**Sulfur-doped crystals and their maximum gap near the Fermi level, distance to the site's neighbours, change in volume per atom and substitution energy**

This table contains 12 sulfur-doped crystals. Their maximum gap near the Fermi level, distance to the site's neighbours, change in volume per atom and substitution energy were computed with r2SCAN in VASP 6.6.1.

| crystal | crystal structure | defect | max. gap near the Fermi level (eV) | mean distance to neighbours (Å) | change in volume (%) | substitution energy (eV) |
|---|---|---|---|---|---|---|
| Zr3GeO8 | I-42m | S-doped, cell of 24 atoms | 3.046 | 2.4819 | 6.79 | 5.027 |
| SrTiO3 | I4/mcm | S-doped, cell of 40 atoms | 1.962 | 2.2942 | 3.31 | 4.510 |
| Si2GeN4 | Imma | S-doped, cell of 28 atoms | 1.524 | 2.2117 | 5.25 | 4.287 |
| YCuO2 | R-3m | S-doped, cell of 52 atoms | 2.940 | 2.0127 | 1.62 | 2.950 |
| B5As2P3 | Imm2 | S-doped, cell of 30 atoms | 1.127 | 2.0242 | 0.00 | 2.040 |
| Sb3AsSe3 | R3m | S-doped, cell of 28 atoms | 0.622 | 2.3287 | −1.32 | 1.628 |
| Al4GaInAs6 | C222 | S-doped, cell of 24 atoms | 1.373 | 2.4647 | −0.60 | 0.474 |
| Cd2TeSe | R3m | S-doped, cell of 28 atoms | 0.612 | 2.5991 | −0.86 | 0.036 |
| In2CdSe4 | P-42m | S-doped, cell of 28 atoms | 1.348 | 2.5191 | −0.73 | −0.052 |
| Sr3P4 | Fdd2 | S-doped, cell of 28 atoms | 0.202 | 2.5425 | 0.57 | −0.188 |
| Zn3P2 | Ia-3 | S-doped, cell of 40 atoms | 0.738 | 2.5661 | 0.57 | −0.192 |
| Ba3SrH6Se12N2 | P-6 | S-doped, cell of 24 atoms | 0.843 | 1.6467 | −0.72 | −0.265 |

Crystals with a higher substitution energy tend to have a larger maximum gap near the Fermi level as well. One departure is seen for S-doped Sb3AsSe3, whose substitution energy of 1.628 eV is higher than the −0.052 eV of S-doped In2CdSe4, while its maximum gap near the Fermi level of 0.622 eV is smaller than the 1.348 eV of S-doped In2CdSe4. The maximum gap near the Fermi level ranges from 0.202 eV for S-doped Sr3P4 to 3.046 eV for S-doped Zr3GeO8. The 3 crystals that contain oxygen have a mean maximum gap near the Fermi level of 2.649 eV, against 0.932 eV for the remaining ones. Neutral defects are assumed throughout, and their energies are referred to the pure elements, with which atoms are exchanged.